Table of maximum zone-centre phonon frequencies without LO shift for crystals that contain tellurium

The table lists the maximum zone-centre phonon frequencies without LO shift of 9 crystals that contain tellurium, calculated with PBE in GPAW. No calculation is needed for the mean atomic mass, since the formula determines it.

| crystal | max. phonon at Γ, no LO shift (cm⁻¹) | mean atomic mass (u) |
|---|---|---|
| Zn4TeSeS2 (P3m1) | 315.74 | 66.5 |
| Ge2TeS (Pm) | 256.28 | 76.2 |
| MgCu2Te2 (P-4m2) | 246.76 | 81.3 |
| Na2Bi2TeS3 (Cm) | 225.20 | 86.0 |
| As2Te2S (C2/m) | 254.84 | 87.4 |
| Cd2TeS (P-4m2) | 219.25 | 96.1 |
| CdPbTe2 (R-3m) | 106.69 | 143.7 |
| TlSbTe2 (R-3m) | 128.72 | 145.3 |
| SnPb3Te3Se (P4/mmm) | 111.16 | 150.3 |

Crystals with a higher maximum zone-centre phonon frequency without LO shift mostly have a lower mean atomic mass. The tendency does not hold for As2Te2S and MgCu2Te2. Although As2Te2S has a higher maximum zone-centre phonon frequency without LO shift (254.84 cm⁻¹ against 246.76 cm⁻¹), its mean atomic mass of 87.4 u is higher than the 81.3 u of MgCu2Te2. These results say nothing about whether each crystal can actually be made, and some are known only from calculations.